Films with (11-20) faces: surface energy, minimum direct gap, electron affinity and ionisation energy

For 9 films with (11-20) faces we calculated the surface energy, minimum direct gap, electron affinity and ionisation energy with PBE in VASP 6.6.1, and the results are gathered in the table below.

```
crystal          crystal structure    film  surface energy (J/m²)  minimum direct gap (eV)  electron affinity (eV)  ionisation energy (eV)
Al4SiC2(11-20)                R-3m   7.1 Å                  1.117                    0.561                    3.85                     4.1
GeSnTeS(11-20)                 R3m   4.2 Å                  0.130                    1.413                    3.77                     4.8
GaAlSb2(11-20)                P3m1   8.8 Å                  0.431                    1.292                    3.94                     4.9
GaIn2As3(11-20)               P3m1   6.4 Å                  0.478                    0.849                    4.44                     5.0
HgSnPN(11-20)                 P3m1   3.9 Å                  0.332                    1.250                    3.88                     5.1
GaInAsP(11-20)                P3m1   8.3 Å                  0.470                    1.371                    3.89                     5.3
InAs(11-20)               wurtzite   4.4 Å                  0.335                    1.802                    3.49                     5.3
HgSnCO(11-20)                  R3m  10.9 Å                  0.964                    0.394                    4.93                     5.3
LiGaSe2(11-20)                 R3m   8.1 Å                  0.198                    1.346                    4.41                     5.8
```

The highest surface energy in the table belongs to Al4SiC2(11-20) (1.117 J/m²), and the lowest to GeSnTeS(11-20) (0.130 J/m²). There is a general tendency for the surface energy to be lower in crystals whose minimum direct gap is larger, with some exceptions.

One exception to this is GaInAsP(11-20), which has a larger minimum direct gap than HgSnPN(11-20) (1.371 eV against 1.250 eV), yet its surface energy of 0.470 J/m² is higher than the 0.332 J/m² of HgSnPN(11-20). InAs(11-20) and LiGaSe2(11-20) also go against the tendency. The minimum direct gap of InAs(11-20) is larger at 1.802 eV, compared with 1.346 eV for LiGaSe2(11-20), but its surface energy is higher, 0.335 J/m² against 0.198 J/m².